For 10 point defects in crystals that contain oxygen, this entry gives distance to the site's neighbours and maximum atomic spin moment as obtained from r2SCAN+D3(BJ)-ATM calculations in the unnamed code.

| crystal | crystal structure | defect | mean distance to neighbours (Å) | max. spin moment of an atom (μB) |
|---|---|---|---|---|
| Y2O3 | Ia-3 | H-doped, cell of 40 atoms | 2.3540 | 0.057 |
| MgO2 | Pa-3 | Li-doped, cell of 48 atoms | 2.0962 | 0.070 |
| Sn2O3 | – | Sb-doped, sheet, cell of 30 atoms | 2.1305 | 0.178 |
| KClO3 | P2_1/m | Se-doped, cell of 40 atoms | 1.6554 | 0.198 |
| ZrO2 | P2_1/c | 25% Lu | 2.2329 | 0.309 |
| CaO | rock salt | As-doped, cell of 32 atoms | 2.6404 | 0.465 |
| MgWO4 | P2/c | Ag-doped, cell of 24 atoms | 2.2115 | 0.492 |
| Ba3In2SeO5 | P4/mmm | Bi-doped, cell of 44 atoms | 3.9039 | 0.589 |
| MgO | rock salt | Se-doped, cell of 54 atoms | 2.2842 | 0.689 |
| Ba2LaRuO6 | P-1 | N-doped, cell of 40 atoms | 1.6657 | 1.801 |

No clear relation between distance to the site's neighbours and maximum atomic spin moment appears in this table. Close in distance to the site's neighbours at 1.6554 Å and 1.6657 Å, Se-doped KClO3 and N-doped Ba2LaRuO6 stand well apart in maximum atomic spin moment, at 0.198 μB and 1.801 μB. N-doped Ba2LaRuO6 shows the largest maximum atomic spin moment in the table (1.801 μB), while H-doped Y2O3 shows the smallest (0.057 μB).